The table gives minimum direct gaps for 9 crystals that contain gallium, calculated with DD-PBE0 in VASP 6.6.1. Geometries come from an earlier relaxation with r2SCAN. Mean atomic mass is not a calculated result. It follows from the formula.

```
crystal      structure  minimum direct gap (eV)  mean atomic mass (u)
GaAlP2          Pmn2_1                     2.24                  39.7
Al4GaAs5           I-4                     2.34                  55.2
GaAlN2          Pmn2_1                     4.67                  31.2
Al2GaP3          I-4m2                     2.46                  36.1
GaAlAs2         Pmn2_1                     1.66                  61.6
Al4GaP5            I-4                     2.79                  33.3
GaAlSb2         Pmn2_1                     0.88                  85.1
Al2Ga2SbAs3       Amm2                     0.63                  67.5
Al4GaSb5           I-4                     1.61                  78.6
```

As a rule, though with exceptions, a crystal with a larger minimum direct gap here has a lower mean atomic mass. Not every pair follows the tendency. Al4GaAs5 has a larger minimum direct gap than GaAlP2 (2.34 eV and 2.24 eV), but its mean atomic mass is higher (55.2 u and 39.7 u). In the series GaAlN2 4.67 eV, GaAlP2 2.24 eV, GaAlAs2 1.66 eV, GaAlSb2 0.88 eV, one element moves down a group and the minimum direct gap falls at each step. Mean minimum direct gap: 1.04 eV for the 3 crystals that contain antimony, 2.69 eV for the rest.